Calculated maximum atomic spin moment and maximum gap near the Fermi level of point defects in crystals that contain scandium

Runs with HSEsol in VASP 6.6.1 give the maximum atomic spin moment and maximum gap near the Fermi level of 9 point defects in crystals that contain scandium shown below. The crystal structures come from an earlier relaxation with r2SCAN.

| crystal | crystal structure | defect | max. spin moment of an atom (μB) | max. gap near the Fermi level (eV) |
|---|---|---|---|---|
| ScSbTe2Se | – | Te-on-Sb antisite, sheet, cell of 35 atoms | 0.24 | 0.6 |
| ScInCu2O4 | P-3m1 | N-doped, cell of 32 atoms | 0.35 | 1.5 |
| MgScGaO4 | Imma | Mg vacancy, cell of 27 atoms | 0.44 | 2.5 |
| ScAlN2 | R3m | Al interstitial, cell of 29 atoms | 0.21 | 2.6 |
| ScInO3 | R-3 | Sc vacancy, cell of 39 atoms | 0.64 | 2.6 |
| ScAl5N6 | C2/m | C-doped, cell of 36 atoms | 0.28 | 2.7 |
| Sc2GaInO6 | R3 | In vacancy, cell of 39 atoms | 0.58 | 2.8 |
| ScAl2BiO6 | R3 | Sc vacancy, cell of 39 atoms | 0.25 | 3.1 |
| Sc3InO6 | Cm | 11.1% Zn | 0.24 | 4.2 |

The table shows no consistent connection between maximum atomic spin moment and maximum gap near the Fermi level. Of all entries, Sc3InO6 with 11.1% Zn has the largest maximum gap near the Fermi level, 4.2 eV, and the Te-on-Sb antisite in ScSbTe2Se the smallest, 0.6 eV.